Listed below are 18 point defects in crystals that contain indium with their gap between filled and empty levels and maximum atomic spin moment, as computed with r2SCAN in the unnamed code.

| crystal | crystal structure | defect | gap between filled and empty levels (eV) | max. spin moment of an atom (μB) |
|---|---|---|---|---|
| InCuSe2 | I-42d | Ru-doped, cell of 32 atoms | 0.000 | 0.86 |
| AlIn2Cu3O6 | C2/m | In vacancy, cell of 35 atoms | 0.000 | 0.29 |
| GaInO3 | P6_3/mmc | 16.7% Pb | 0.000 | 0.20 |
| GaIn5Se6 | – | In vacancy (site 4 of 5), sheet, cell of 35 atoms | 0.000 | 0.12 |
| InCuO2 | R-3m | Hg-doped, cell of 28 atoms | 0.000 | 0.13 |
| GaInTe2 | I4/mcm | Mn-doped, cell of 32 atoms | 0.000 | 5.22 |
| Sc2GaInN4 | R-3m | Sc vacancy, cell of 31 atoms | 0.000 | 0.44 |
| In6AsP5 | C222 | P interstitial, cell of 25 atoms | 0.057 | 0.14 |
| InBi2SbTe4S2 | – | Bi-on-Te antisite (site 4 of 4), sheet, cell of 20 atoms | 0.133 | 0.24 |
| InSb | zinc blende | 12.5% Gd | 0.201 | 7.11 |
| Mg2InSbN4 | Pmn2_1 | Au-doped, cell of 32 atoms | 0.319 | 0.28 |
| AlIn3N4 | P3m1 | In vacancy (site 3 of 3), cell of 31 atoms | 0.417 | 0.66 |
| Sc2InN3 | P-3m1 | N interstitial, +3% biaxial strain in the (0001) plane, cell of 25 atoms | 0.487 | 0.19 |
| ZnAlInSe4 | I-4 | N-doped, cell of 35 atoms | 0.580 | 0.59 |
| GaInS2 | – | Cd-doped, sheet, cell of 36 atoms | 0.581 | 0.08 |
| In2Se3 | – | P-doped, sheet, cell of 30 atoms | 0.651 | 0.38 |
| ScInSi2O7 | C2 | In interstitial, cell of 34 atoms | 0.652 | 0.07 |
| YInO3 | R32 | N-doped, cell of 30 atoms | 1.200 | 0.70 |

For these crystals, the maximum atomic spin moment and the gap between filled and empty levels appear unrelated. InSb with 12.5% Gd has the largest maximum atomic spin moment in the table, 7.11 μB. The smallest value, 0.07 μB, belongs to the In interstitial in ScInSi2O7.